**Films with (001) faces: density of states near the Fermi level, work function and surface energy**

For 8 films with (001) faces, density of states near the Fermi level, work function and surface energy were calculated with PBEsol using GPAW. The results are given below.

\begin{tabular}{lrrrrr}
\hline
crystal & crystal structure & film & DOS within 0.2 eV of the Fermi level (states/eV per atom) & work function (eV) & surface energy (J/m²) \\
\hline
Re2Si(001) & I4/mmm & 9.5 Å & 0.94 & 4.78 & 4.6 \\
Zr2TiN3(001) & Immm & 14.1 Å & 0.47 & 2.92 & 2.9 \\
Ru2Si(001) & Pnma & 14.8 Å & 0.84 & 4.70 & 2.7 \\
Ta3SiGe5(001) & C2 & 13.4 Å & 0.64 & 4.43 & 2.0 \\
ZrSiGe(001) & C2/c & 6.8 Å & 0.72 & 3.66 & 1.8 \\
Al9Rh2(001) & P2\_1/c & 13.0 Å & 0.36 & 4.42 & 1.7 \\
Hf2NbN3(001) & Cmcm & 6.7 Å & 0.43 & 2.46 & 1.7 \\
NbPS(001) & Immm & 11.9 Å & 0.32 & 5.07 & 1.4 \\
\hline
\end{tabular}

The data show a tendency for a higher surface energy to go with a higher density of states near the Fermi level. Compare Zr2TiN3(001) (surface energy 2.9 J/m², density of states near the Fermi level 0.47 states/eV per atom) with ZrSiGe(001) (surface energy 1.8 J/m², density of states near the Fermi level 0.72 states/eV per atom). Here the crystal with the higher surface energy has the lower density of states near the Fermi level.

Of all entries, Re2Si(001) has the highest density of states near the Fermi level, 0.94 states/eV per atom, and NbPS(001) the lowest, 0.32 states/eV per atom. The 4 crystals that contain silicon have a mean density of states near the Fermi level of 0.78 states/eV per atom. The others have a mean of 0.40 states/eV per atom.